Below are 13 crystals with the half-Heusler structure. The lattice parameter a and net spin moment per atom in the table come from PBEsol calculations run in VASP 6.6.1.

```
crystal	a (Å)	net moment per atom (μB)
GdPtBi	6.6855	2.33
GdPtSb	6.5687	2.33
DyPtBi	6.6644	1.62
MnAuSb	6.3399	1.52
MnInCo	5.9312	1.47
MnCoPb	6.0109	1.14
CrNiSb	5.7998	1.00
ErNiBi	6.3878	0.93
NiReBi	6.0299	0.92
TiTaSi	6.0821	0.79
TmNiP	5.8527	0.61
AlCoAg	5.8240	0.38
TiCuPt	5.7539	0.29
```

TiCuPt sits at the low end with a lattice parameter a of 5.7539 Å, and GdPtBi at the high end with 6.6855 Å. There is a tendency for the net spin moment per atom to be larger where the lattice parameter a is larger. ErNiBi has a larger lattice parameter a than MnInCo (6.3878 Å vs. 5.9312 Å), yet the net spin moment per atom of ErNiBi is smaller: 0.93 μB vs. 1.47 μB.